## Calculated density, volume per atom and density of states near the Fermi level across crystals that contain indium

We run VASP with r2SCAN-L on 17 crystals that contain indium and report their calculated density, volume per atom and density of states near the Fermi level in the table. Unlike the other columns, the mean atomic mass depends only on the formula.

\begin{tabular}{lrrrrr}
\hline
crystal & structure & density (g/cm³) & mean atomic mass (u) & volume per atom (Å³) & DOS within 0.2 eV of the Fermi level (states/eV per atom) \\
\hline
InCu2 & C2/m & 8.733 & 80.6 & 15.333 & 0.265 \\
In2Cu3Ag & P3m1 & 8.584 & 88.0 & 17.028 & 0.340 \\
In4C3 & R-3m & 6.837 & 70.8 & 17.186 & 0.036 \\
Sc3InO & Pm-3m & 5.051 & 53.1 & 17.469 & 0.696 \\
Ti3In & Cu3Au type & 5.975 & 64.6 & 17.955 & 1.094 \\
In4PN3 & P3m1 & 6.147 & 66.5 & 17.974 & 0.083 \\
AlGaInP3 & I4mm & 4.359 & 50.7 & 19.332 & 0.281 \\
InAg2 & Cmcm & 9.429 & 110.2 & 19.404 & 0.280 \\
In3AsN2 & I-4m2 & 6.369 & 74.6 & 19.441 & 0.163 \\
In3Cu2 & P-3m1 & 7.945 & 94.3 & 19.710 & 0.373 \\
InAuPd2Sn & P3m1 & 10.764 & 128.7 & 19.850 & 0.430 \\
In2Pd & P4/mmm & 8.543 & 112.0 & 21.774 & 0.381 \\
In2Au & P4/mmm & 9.806 & 142.2 & 24.080 & 0.392 \\
Y3Mg2In & P-3m1 & 4.471 & 71.7 & 26.625 & 0.872 \\
AlGaInSb3 & I4mm & 5.852 & 96.1 & 27.277 & 0.479 \\
In4BiSb3 & I4mm & 7.082 & 129.2 & 30.294 & 0.331 \\
InTe & rock salt & 6.561 & 121.2 & 30.676 & 0.527 \\
\hline
\end{tabular}

- The density ranges from 4.359 g/cm³ for AlGaInP3 to 10.764 g/cm³ for InAuPd2Sn.
- Where the density is higher, the mean atomic mass is usually higher too.
- InCu2 and InTe run against this tendency: InCu2 has the higher density of the two (8.733 g/cm³ against 6.561 g/cm³), yet its mean atomic mass, 80.6 u, is lower than that of InTe, 121.2 u.
- InTe is the less dense of the two although its atoms are heavier. The reason is that they take up more room, with a volume per atom of 30.676 Å³ against 15.333 Å³ for InCu2.

These results leave open whether all of the crystals can be made. Several exist only on paper.